# Films with (100) faces and their surface energy and mean nearest-neighbour distance

The table below lists the surface energy and mean nearest-neighbour distance of 10 films with (100) faces, as calculated with SevenNet-l3i5+D3(BJ) in SevenNet 0.13.0.

| crystal | crystal structure | film | surface energy (J/m²) | mean nearest-neighbour distance (Å) |
|---|---|---|---|---|
| YAl2N3(100) | P2_1/m | 11.1 Å | 2.97 | 1.954 |
| SiO2(100) | rutile | 12.6 Å | 1.55 | 1.748 |
| MgPbO2(100) | P4/nmm | 4.8 Å | 1.22 | 2.059 |
| LiBeP(100) | P4/nmm | 9.0 Å | 1.14 | 2.256 |
| LaTaSiGeO8(100) | I-4m2 | 10.4 Å | 0.83 | 1.786 |
| In3As2P(100) | C2 | 12.6 Å | 0.72 | 2.591 |
| AlIn2SbAs2(100) | Imm2 | 4.3 Å | 0.57 | 2.597 |
| Ca2As(100) | I4/mmm | 9.2 Å | 0.53 | 2.972 |
| RbAuO2(100) | Cmcm | 4.7 Å | 0.28 | 2.208 |
| Cd3Br4F2(100) | I4/mmm | 16.2 Å | 0.17 | 2.444 |

A higher surface energy is usually accompanied by a smaller mean nearest-neighbour distance in this table. Not every crystal fits. In3As2P(100) has a higher surface energy than RbAuO2(100) (0.72 J/m² against 0.28 J/m²), but a larger mean nearest-neighbour distance (2.591 Å against 2.208 Å). The mean nearest-neighbour distance is largest for Ca2As(100), with 2.972 Å, and smallest for SiO2(100), with 1.748 Å.